Calculated electron affinity and band gap for sheets that contain sulfur

We calculated the electron affinity and band gap of 7 sheets that contain sulfur with optB88-vdW, using CP2K. The results are summarized in the table.

\begin{tabular}{lrrr}
\hline
crystal & form & electron affinity (eV) & band gap (eV) \\
\hline
Pb8SeS7 & single layer & 2.861 & 1.74 \\
Pb2SeS & single layer & 3.062 & 1.55 \\
WS2 & 3 layers & 4.170 & 1.25 \\
HfS2 & 4 layers & 5.447 & 1.26 \\
ZrHfSnSeS5 & single layer & 5.781 & 0.76 \\
ZrHf4TiS12 & single layer & 5.790 & 0.90 \\
Hf2TiS6 & single layer & 5.915 & 0.65 \\
\hline
\end{tabular}

As a rule, the band gap is smaller where the electron affinity is larger, though the trend is not strict. Compare HfS2 with WS2: the electron affinity is 5.447 eV for HfS2 and 4.170 eV for WS2, so HfS2 has the larger electron affinity. Its band gap, however, is larger, 1.26 eV against 1.25 eV. Of all entries, Pb8SeS7 shows the smallest electron affinity, 2.861 eV, while Hf2TiS6 shows the largest, 5.915 eV.